The table below lists bulk modulus and density for 13 crystals of space group Cmmm, all calculated with PBE in VASP. Compared with measurements, PBE usually gives slightly larger volumes and therefore slightly lower densities. Not all of these crystals need exist outside of calculations, since calculations of this kind do not show whether they can be made.

```
crystal,bulk modulus (GPa),density (g/cm³)
TaCr,209,12.8
YSc2InN4,176,5.7
TaMo,226,13.6
Mg5ZnSe6,62,4.4
Ir2RuWO8,260,9.9
TaW,247,17.8
YAlIn2N4,172,6.8
Mg2Cd2SeS3,71,4.6
MgZnSe2,46,3.9
PtOsO4,240,11.1
Zn2SeO,74,5.2
NbW,241,13.6
IrRu3O8,260,8.0
```

Down one group of the periodic table, with only one element changed, the bulk modulus rises at each step: TaCr 209 GPa, TaMo 226 GPa, TaW 247 GPa. A higher density goes, on the whole, with a higher bulk modulus. Compared with IrRu3O8, TaMo has a higher density, 13.6 g/cm³ against 8.0 g/cm³. Even so, its bulk modulus of 226 GPa is lower than that of IrRu3O8, 260 GPa. The 4 crystals that contain selenium have a mean bulk modulus of 63 GPa. The others average 226 GPa.